# Table of change in volume per atom, substitution energy and distance to the site's neighbours for point defects in crystals that contain silicon

For 8 point defects in crystals that contain silicon, the change in volume per atom, substitution energy and distance to the site's neighbours were calculated with MACE-MPA-0, using MACE, and the results are collected in the following table.

| crystal | crystal structure | defect | change in volume (%) | substitution energy (eV) | mean distance to neighbours (Å) |
|---|---|---|---|---|---|
| SiO2 | C2 | Al-doped, cell of 24 atoms | 4.2 | 1.5 | 1.75 |
| TiSiO4 | P2 | Nb-doped, cell of 36 atoms | 2.3 | 1.5 | 1.87 |
| Si4SnC5 | P3m1 | Bi-doped, cell of 40 atoms | 1.2 | 2.1 | 2.26 |
| MnAlCoSi | F-43m | Ge-doped, cell of 32 atoms | 1.2 | 0.9 | 2.48 |
| Si | diamond | P-doped, cell of 32 atoms | −0.9 | 0.0 | 2.35 |
| Ru4SiGe3 | R3 | Al-doped, cell of 32 atoms | 0.0 | −0.1 | 2.53 |
| Al2Si | I4/mmm | Zn-doped, cell of 27 atoms | 1.3 | 0.1 | 2.82 |
| Si7Ge | P-4m2 | Co-doped, cell of 32 atoms | −1.0 | 1.1 | 2.23 |

As the distance to the site's neighbours increases, the substitution energy mostly decreases. Not every pair follows this pattern. For Bi-doped Si4SnC5 the distance to the site's neighbours is 2.26 Å and for Al-doped SiO2 it is 1.75 Å, so Bi-doped Si4SnC5 has the larger distance to the site's neighbours, yet the substitution energy of Bi-doped Si4SnC5, 2.1 eV, is higher than the 1.5 eV of Al-doped SiO2.

The defects are neutral, and their energies refer to atoms exchanged with the pure elements.